## Maximum atomic spin moment and gap between filled and empty levels for a set of point defects in crystals that contain nitrogen

Below are the maximum atomic spin moment and gap between filled and empty levels of 10 point defects in crystals that contain nitrogen. All values were calculated with PBE, using VASP.

```
crystal	crystal structure	defect	max. spin moment of an atom (μB)	gap between filled and empty levels (eV)
Ge2N2O	Cmc2_1	Ge vacancy, cell of 29 atoms	0.615	0.32
ZnAl6SiN8	Pm	Al vacancy (site 1 of 4), cell of 31 atoms	0.518	0.13
InAlN2	Pmc2_1	Al vacancy, cell of 31 atoms	0.445	0.29
Al3Ga2InN6	Cm	Al vacancy (site 1 of 3), cell of 35 atoms	0.439	0.18
GaAl3N4	Pm	Ga vacancy, cell of 31 atoms	0.428	0.38
Al5GaN6	P31m	16.7% C	0.267	0.00
V3Sb3N8	R3	C-doped, cell of 28 atoms	0.245	0.17
MgSiN2	Pna2_1	25% B	0.174	0.00
AlN	zinc blende	6.25% Zn	0.109	0.00
YN	zinc blende	N vacancy, cell of 31 atoms	0.063	0.00
```

In most cases, a crystal whose maximum atomic spin moment is larger also has a larger gap between filled and empty levels. The Al vacancy in ZnAl6SiN8 and the Ga vacancy in GaAl3N4 run against this tendency. The Al vacancy in ZnAl6SiN8 has the larger maximum atomic spin moment, 0.518 μB against 0.428 μB, but its gap between filled and empty levels, 0.13 eV, is smaller than the 0.38 eV of the Ga vacancy in GaAl3N4.